**A table of refractive index at 193 nm, onset of strong absorption and extinction coefficient at 193 nm for crystals of three elements**

What this table holds is the refractive index at 193 nm, onset of strong absorption and extinction coefficient at 193 nm of 9 crystals of three elements. None of it is measured: every value comes from HSE06+D3 calculations run in VASP.

| crystal | structure | refractive index at 193 nm | onset of absorption above 10 per μm (eV) | extinction coefficient at 193 nm |
|---|---|---|---|---|
| Bi2TeSe2 | R-3m | 0.902 | 1.8 | 1.6 |
| CuCN | P6mm | 1.501 | 3.8 | 0.6 |
| AgCN | P6mm | 1.511 | 4.4 | 0.8 |
| NbAlF8 | Amm2 | 1.612 | 8.0 | 0.0 |
| AuCN | P6mm | 1.679 | 3.3 | 0.8 |
| NbInF8 | Amm2 | 1.806 | 7.1 | 0.0 |
| ScNbF8 | Amm2 | 1.813 | 7.3 | 0.0 |
| NbGaF8 | Cmmm | 1.816 | 7.6 | 0.1 |
| Zr2PtS6 | P-31m | 2.021 | 2.3 | 1.7 |

The mean extinction coefficient at 193 nm is 0.0 for the 4 crystals that contain niobium and 1.1 for all the rest. If you sort by onset of strong absorption, the extinction coefficients at 193 nm tend to drop as you go, so a higher onset of strong absorption mostly goes with a lower extinction coefficient at 193 nm. An exception is NbGaF8: its onset of strong absorption is higher than that of NbInF8 (7.6 eV against 7.1 eV), yet its extinction coefficient at 193 nm is higher (0.1 against 0.0).